Calculated minimum direct gaps of crystals that contain sulfur

The following table contains minimum direct gaps for 10 crystals that contain sulfur. The values were calculated with ABINIT 10.8.3 at the WC level. The crystal structures were relaxed beforehand with PBEsol. Unlike the other values, the mean atomic mass follows from the chemical formula.

| crystal | structure | mean atomic mass (u) | minimum direct gap (eV) |
|---|---|---|---|
| Cs2Pt3Se2S2 | Fmm2 | 119 | 1.45 |
| CdZnS2 | P-4m2 | 60 | 1.33 |
| MgCd2S3 | P3m1 | 58 | 1.46 |
| MgHgS2 | R-3m | 72 | 2.01 |
| CaHfSO2 | P4/mmm | 57 | 2.73 |
| AlCdSbS4 | I-4 | 56 | 1.46 |
| Sn4SeS7 | R3m | 65 | 0.83 |
| MgCdS2 | R-3m | 50 | 1.58 |
| BaHfSO2 | P4/mmm | 76 | 2.34 |
| Sn4Se3S5 | Cm | 73 | 0.55 |

No clear relation between the mean atomic mass and the minimum direct gap is apparent in this table. Averaged over the 3 crystals that contain selenium, the minimum direct gap is 0.94 eV. For the other crystals the average is 1.84 eV. Of all entries, the minimum direct gap is largest for CaHfSO2 (2.73 eV) and smallest for Sn4Se3S5 (0.55 eV).